**Films with (010) faces and their surface energy and density of states near the Fermi level**

The table below lists surface energy and density of states near the Fermi level for 9 films with (010) faces, all calculated at the PBEsol level with VASP.

```
crystal	crystal structure	film	surface energy (J/m²)	DOS within 0.2 eV of the Fermi level (states/eV per atom)
Ta2VC3(010)	C2/c	4.6 Å	3.48	0.551
NbVC(010)	P2_1/m	7.5 Å	3.30	0.798
CrMo(010)	Cmmm	8.5 Å	3.06	1.070
TiSi(010)	Pnma	9.1 Å	2.18	0.590
Zn4Ni3Ag(010)	Cmmm	18.0 Å	1.99	0.426
PdPtGe2(010)	Pmc2_1	12.3 Å	1.82	0.463
YPt(010)	Pnma	6.7 Å	1.50	0.561
Al3Cu(010)	C2/m	7.0 Å	1.15	0.412
Ni3Te2(010)	P2_1/m	3.7 Å	0.95	0.838
```

Among these crystals, Ta2VC3(010) has the highest surface energy (3.48 J/m²) and Ni3Te2(010) the lowest (0.95 J/m²). In this table, density of states near the Fermi level and surface energy show no clear relation to each other. With almost equal densities of states near the Fermi level, 0.551 states/eV per atom for Ta2VC3(010) and 0.561 states/eV per atom for YPt(010), the two still differ in surface energy: 3.48 J/m² against 1.50 J/m².